The following table collects the calculated density of states near the Fermi level and Fermi velocity of 9 crystals with the fcc structure. The calculations were carried out in Elk 10.4.9 at the revPBE level. Structural relaxation preceded the calculations and was carried out with PBE.

| crystal | DOS within 0.2 eV of the Fermi level (states/eV per atom) | mean Fermi velocity (×10⁵ m/s) |
|---|---|---|
| Pd | 2.244 | 2.7 |
| Pt | 1.888 | 4.1 |
| Ti | 1.704 | 3.4 |
| Ni | 1.662 | 2.9 |
| Fe | 1.449 | 3.8 |
| Co | 1.168 | 3.8 |
| Ru | 1.115 | 6.6 |
| Cu | 0.308 | 10.8 |
| Au | 0.292 | 13.2 |

With respect to the Fermi velocity, the extremes are Au at 13.2 ×10⁵ m/s and Pd at 2.7 ×10⁵ m/s. The density of states near the Fermi level and the Fermi velocity tend to move in opposite directions across the table. Of Pt and Ni, it is Pt that has the higher density of states near the Fermi level (1.888 states/eV per atom, against 1.662 states/eV per atom for Ni). Its Fermi velocity, however, is higher: 4.1 ×10⁵ m/s against 2.9 ×10⁵ m/s.